Volume per atom, minimum direct gap and formation energy of crystals that contain hydrogen

For 20 crystals that contain hydrogen I computed volume per atom, minimum direct gap and formation energy at the PBE level in GPAW. The table gives the values. The column with the mean atomic mass comes from the formulas, not from the calculations. I note that calculations like these cannot tell which of the crystals can be made. Some of them exist only on paper.

```
crystal    structure  volume per atom (Å³)  mean atomic mass (u)  minimum direct gap (eV)  formation energy (eV/atom)
NaLiSiH6       F-43m                   9.7                   7.1                      1.9                      -0.081
Mg2FeH6        Fm-3m                   7.3                  12.3                      1.9                      -0.288
SrCaLi2H6     P4/mmm                  10.3                  14.8                      1.6                      -0.482
SrCaMg2H8      P-3m1                  16.7                  15.4                      2.5                      -0.209
ScH2F         P4/mmm                  15.3                  16.5                      2.2                      -1.440
SrMg2FeH8      P-3m1                   9.6                  16.7                      1.8                      -0.377
RbAlH4         I-4m2                  18.0                  19.4                      4.3                      -0.159
SrCaH4        Pmn2_1                  13.4                  22.0                      3.8                      -0.534
RbScH4         I-4m2                  16.5                  22.4                      2.3                      -0.122
Ca2HN          P-3m1                  16.5                  23.8                      1.8                      -0.693
ZnCdH4          Cmmm                  10.2                  30.3                      1.4                       0.269
NaCuH2Se2       Pccm                  20.4                  41.1                      1.1                      -0.263
SnHClO          Pmm2                  18.2                  42.8                      1.3                      -0.948
Sr2H3I         P-3m1                  20.0                  50.9                      2.7                      -0.887
FePb2H6        Fm-3m                  11.3                  52.9                      0.8                       0.196
KNaTe2H2          Pm                  28.9                  53.2                      2.2                      -0.425
SrGaGeH         P3m1                  19.8                  57.7                      0.4                      -0.468
RbNaHI          P4mm                  35.1                  59.1                      3.6                      -0.792
BaTiTe2H2       Pmm2                  20.3                  73.7                      0.3                      -0.643
Tl2HCl        P4/mbm                  25.6                 111.3                      1.6                      -0.260
```

The largest value of volume per atom in this set, 35.1 Å³, is that of RbNaHI. The smallest, 7.3 Å³, is that of Mg2FeH6. On the whole, a higher mean atomic mass goes with a larger volume per atom in this table. ZnCdH4 and SrCaMg2H8 are an exception. ZnCdH4 has the higher mean atomic mass (30.3 u against 15.4 u). Yet its volume per atom is smaller, at 10.2 Å³ against 16.7 Å³. Another exception concerns FePb2H6 and RbAlH4: FePb2H6 has the higher mean atomic mass (52.9 u against 19.4 u), yet its volume per atom is smaller than that of RbAlH4 (11.3 Å³ against 18.0 Å³). For the 3 crystals that contain iron, the volume per atom averages 9.4 Å³. For all other crystals in the table it averages 18.5 Å³. FePb2H6 and KNaTe2H2 have nearly the same mean atomic mass (52.9 u and 53.2 u), but clearly different volumes per atom: 11.3 Å³ and 28.9 Å³.